This table holds change in volume per atom and distance to the site's neighbours of 8 point defects in crystals that contain oxygen, all worked out by calculation in VASP 6.6.1 with r2SCAN.

```
crystal  crystal structure                      defect  change in volume (%)  mean distance to neighbours (Å)
GeSnO4               I-4m2  Bi-doped, cell of 30 atoms                   3.1                             2.17
CaCO3                 R-3c                      25% Cu                  -6.4                             2.14
ZrHfO4              Pmn2_1  Sc-doped, cell of 24 atoms                   0.0                             2.12
CdO            zinc blende  In-doped, cell of 32 atoms                  -0.1                             2.09
IrO2              P4_2/mnm  Sc-doped, cell of 24 atoms                   1.5                             2.06
Zn2CdO3                 Cm                      25% Mn                   1.9                             2.03
CaZn2O3               P3m1  Fe-doped, cell of 24 atoms                   0.6                             1.99
Mg2ZnO3               P3m1                      25% Al                   0.7                             1.91
```

Of the crystals listed, Bi-doped GeSnO4 has the largest change in volume per atom (3.1 %). The smallest belongs to CaCO3 with 25% Cu (-6.4 %). The distance to the site's neighbours and the change in volume per atom show no obvious connection here.